**Minimum direct gaps across crystals that contain sulfur**

Table of minimum direct gaps for 12 crystals that contain sulfur. The calculations were done in GPAW with LDA. The structures used here were relaxed with PBE+D3(BJ) first. The mean atomic mass is not a calculated result. It follows directly from the formula.

| crystal | structure | minimum direct gap (eV) | mean atomic mass (u) |
|---|---|---|---|
| WMoTe3S | Cm | 0.933 | 116 |
| WTeS | P6_3mc | 1.433 | 114 |
| HfSeS | C2/m | 0.309 | 97 |
| W2SeS3 | P-6m2 | 1.157 | 90 |
| Mo4Te2Se5S | Pm | 0.972 | 89 |
| In2SeS | C2/m | 0.655 | 85 |
| HfS2 | P6_3mc | 1.712 | 81 |
| Ga6In2Se5S3 | P3m1 | 0.567 | 71 |
| WS3 | P-42_1m | 0.987 | 70 |
| WMoS4 | Pmma | 1.386 | 68 |
| ZrS2 | P2_1/c | 0.907 | 52 |
| ZnS | P3m1 | 1.936 | 49 |

ZnS comes out with the largest minimum direct gap, 1.936 eV. The smallest minimum direct gap belongs to HfSeS, at 0.309 eV. We see no clear connection between mean atomic mass and minimum direct gap for these crystals. Mean minimum direct gap: 0.732 eV for the 5 crystals that contain selenium, 1.328 eV for all others.